This table gives elastic constant C13, density and Debye temperature for 14 crystals that contain aluminium. None of these values are measured. They come from PET-OMat-S calculations carried out in UPET 0.3.1.

```json
[
  {"crystal": "Al8P3N5 (P3m1)", "C13 (GPa)": 88.7, "density (g/cm³)": 2.8, "elastic Debye temperature (K)": 597},
  {"crystal": "Al3GaB2N6 (P3m1)", "C13 (GPa)": 99.2, "density (g/cm³)": 3.8, "elastic Debye temperature (K)": 816},
  {"crystal": "Ti2AlMo (P4/mmm)", "C13 (GPa)": 91.8, "density (g/cm³)": 5.6, "elastic Debye temperature (K)": 419},
  {"crystal": "AlNi (R-3m)", "C13 (GPa)": 87.4, "density (g/cm³)": 5.7, "elastic Debye temperature (K)": 438},
  {"crystal": "NbAl2Ni (I-4m2)", "C13 (GPa)": 99.7, "density (g/cm³)": 5.8, "elastic Debye temperature (K)": 386},
  {"crystal": "Al3GaFeNi3 (P4mm)", "C13 (GPa)": 140.6, "density (g/cm³)": 6.6, "elastic Debye temperature (K)": 471},
  {"crystal": "AlMo2N3 (R32)", "C13 (GPa)": 245.5, "density (g/cm³)": 7.4, "elastic Debye temperature (K)": 605},
  {"crystal": "AlCoAg (P3m1)", "C13 (GPa)": 66.0, "density (g/cm³)": 7.4, "elastic Debye temperature (K)": 320},
  {"crystal": "Al2CoNi5 (I4/mmm)", "C13 (GPa)": 151.6, "density (g/cm³)": 7.5, "elastic Debye temperature (K)": 478},
  {"crystal": "Nb8AlNi2Si (P422)", "C13 (GPa)": 129.0, "density (g/cm³)": 7.7, "elastic Debye temperature (K)": 415},
  {"crystal": "AlCoAg2 (R-3m)", "C13 (GPa)": 79.6, "density (g/cm³)": 8.0, "elastic Debye temperature (K)": 265},
  {"crystal": "Al5Au4Sn3 (P-42m)", "C13 (GPa)": 67.0, "density (g/cm³)": 8.4, "elastic Debye temperature (K)": 192},
  {"crystal": "TaAl2Ag (I4/mmm)", "C13 (GPa)": 100.6, "density (g/cm³)": 8.5, "elastic Debye temperature (K)": 298},
  {"crystal": "TaAlCoIr (P4mm)", "C13 (GPa)": 167.7, "density (g/cm³)": 13.7, "elastic Debye temperature (K)": 362}
]
```

The density is highest for TaAlCoIr (13.7 g/cm³) and lowest for Al8P3N5 (2.8 g/cm³). The Debye temperature and the density tend to move in opposite directions here: a higher Debye temperature usually comes with a lower density. AlMo2N3 and Ti2AlMo go against this trend. AlMo2N3 has the higher Debye temperature of the two (605 K against 419 K), yet its density (7.4 g/cm³) is higher than that of Ti2AlMo (5.6 g/cm³).